The table below lists the product of resistivity and mean free path, Drude plasma energy and lattice parameter a of 11 crystals of space group P-6, calculated with PBEsol in VASP 6.6.1.

```
crystal   resistivity × mean free path (×10⁻¹⁶ Ω m²)  Drude plasma energy (eV)   a (Å)
Ta2NbN3                                       33.111                      3.26  5.1870
Ta2VN3                                        30.869                      2.81  5.0843
TaNbVN3                                       26.069                      2.83  5.0849
TiTaVN3                                       21.153                      3.17  5.0286
HfTaVN3                                       19.553                      3.17  5.1219
ZrTaVN3                                       19.192                      3.19  5.1411
TaWMoP3                                       19.007                      3.69  5.6212
TaVMoP3                                       15.192                      3.54  5.5403
TaNbMoP3                                      15.087                      3.88  5.6546
Ta2WN3                                        12.730                      4.42  5.1529
Ta2MoN3                                       12.371                      4.25  5.1538
```

Across the table, Drude plasma energy and product of resistivity and mean free path tend to move in opposite directions: where the Drude plasma energy is higher, the product of resistivity and mean free path is mostly smaller. Compared with TiTaVN3, Ta2NbN3 has the higher Drude plasma energy (3.26 eV against 3.17 eV), but its product of resistivity and mean free path, 33.111 ×10⁻¹⁶ Ω m², is larger than the 21.153 ×10⁻¹⁶ Ω m² of TiTaVN3.